**Crystals that contain titanium: elastic constant C33, elastic constant C13 and bulk modulus**

Below are elastic constant C33, elastic constant C13 and bulk modulus for 11 crystals that contain titanium. Every value is a calculated result. The calculations used PBEsol and were run in the unnamed code.

| crystal | structure | C33 (GPa) | C13 (GPa) | bulk modulus (GPa) |
|---|---|---|---|---|
| ZrTi2VN4 | P4/mmm | 582.15 | 114.52 | 282.05 |
| ZrTi2N3 | I4/mmm | 569.78 | 116.54 | 275.97 |
| TiRuWC | P-6m2 | 514.08 | 174.13 | 277.51 |
| Ti4CN2 | I4/mmm | 435.78 | 121.42 | 239.61 |
| Ti3Al3C5 | P6_3/mmc | 359.03 | 100.21 | 211.65 |
| SrTi2PbO6 | P4/mmm | 332.00 | 115.93 | 188.17 |
| Ti2AlN | P6_3/mmc | 304.95 | 94.74 | 165.90 |
| TiAlCuAg | P4mm | 152.43 | 118.13 | 129.93 |
| HfTiO4 | P6_3 | 113.68 | 74.75 | 87.43 |
| TiCdCu2S4 | I-42m | 100.26 | 73.05 | 82.94 |
| KTi2PC | P4mm | 55.29 | 16.11 | 51.18 |

In this table, a higher elastic constant C33 tends to go with a higher bulk modulus. The tendency has exceptions. ZrTi2N3 and TiRuWC are an example of an exception. Although the elastic constant C33 of ZrTi2N3 is higher, at 569.78 GPa against 514.08 GPa, its bulk modulus is lower, at 275.97 GPa against 277.51 GPa.